**Crystals of three elements: computed volume per atom and bulk modulus**

Below are the volume per atom and bulk modulus of 8 crystals of three elements. These were computed, not measured. We used PET-OMAD-S as run in UPET.

| crystal | structure | volume per atom (Å³) | bulk modulus (GPa) |
|---|---|---|---|
| CdSnSb2 | I-42d | 34.235 | 44.8 |
| GePb2C | R3m | 24.593 | 50.8 |
| Li2InAg | F-43m | 17.047 | 48.9 |
| Nb2AsP | Imm2 | 16.386 | 166.7 |
| ZrSn3C4 | P-43m | 16.131 | 131.1 |
| YInN2 | P2_1/m | 13.481 | 164.2 |
| ZrGeO4 | Cmmm | 11.098 | 215.1 |
| Ti3CN2 | C2/m | 9.460 | 272.4 |

- A higher bulk modulus generally went with a smaller volume per atom. This was a tendency, not a strict rule.
- An exception appeared with GePb2C. Its bulk modulus of 50.8 GPa exceeded the 48.9 GPa of Li2InAg. Its volume per atom of 24.593 Å³ was nonetheless larger than that of Li2InAg, which was 17.047 Å³.
- The highest bulk modulus belonged to Ti3CN2. It came to 272.4 GPa. The lowest belonged to CdSnSb2, at 44.8 GPa.